The distance to the site's neighbours and change in volume per atom of 6 erbium-doped crystals were computed with MACE-MPA-0. MACE 0.3.16 was used for all runs, and the table shows the results.

```
crystal,crystal structure,defect,mean distance to neighbours (Å),change in volume (%)
Al2O3,R-3c,"Er-doped, cell of 40 atoms",2.174,3.697
TiSi2O6,C2,"Er-doped, cell of 36 atoms",2.092,-0.137
GaN,wurtzite,"Er-doped, cell of 36 atoms",2.174,1.943
YB6,Pm-3m,"Er-doped, cell of 28 atoms",3.017,-0.397
PbTe,rock salt,"Er-doped, cell of 32 atoms",3.138,-0.115
Al3GaO6,R3,"Er-doped, cell of 40 atoms",2.189,3.323
```

Of all crystals in the table, Er-doped PbTe has the largest distance to the site's neighbours and Er-doped TiSi2O6 the smallest. In this table, the distance to the site's neighbours and the change in volume per atom show no clear relation. Of the crystals in the table, 3 contain oxygen. They average 2.152 Å in distance to the site's neighbours. The remaining crystals average 2.776 Å.